Listed here are 18 crystals with the fcc structure together with their elastic constant C12 and lattice parameter a. The calculations used MACE-MPA-0 as implemented in MACE 0.3.16.

| crystal | C12 (GPa) | a (Å) |
|---|---|---|
| Sr | 10.7 | 6.0294 |
| Ca | 15.4 | 5.5449 |
| Pm | 23.6 | 5.1709 |
| Y | 34.3 | 5.0612 |
| Pb | 36.9 | 5.0007 |
| In | 28.1 | 4.7744 |
| Sb | 71.8 | 4.7698 |
| Zr | 78.9 | 4.5350 |
| Hf | 98.6 | 4.4638 |
| Li | 12.7 | 4.3085 |
| Ga | 49.9 | 4.2203 |
| Ti | 128.2 | 4.1126 |
| Al | 65.0 | 4.0388 |
| Pt | 228.8 | 3.9766 |
| Pd | 125.5 | 3.9596 |
| Zn | 47.2 | 3.9177 |
| Tc | 222.5 | 3.8877 |
| Fe | 38.2 | 3.4533 |

Crystals with a higher elastic constant C12 mostly have a smaller lattice parameter a. The trend does not hold for Hf and Fe. Although the elastic constant C12 of Hf is higher (98.6 GPa versus 38.2 GPa), its lattice parameter a is larger (4.4638 Å versus 3.4533 Å). Likewise, Pb has a higher elastic constant C12 than Li, 36.9 GPa compared with 12.7 GPa, while its lattice parameter a is larger, with 5.0007 Å for Pb and 4.3085 Å for Li. Elastic constant C12 ranges from 10.7 GPa for Sr up to 228.8 GPa for Pt.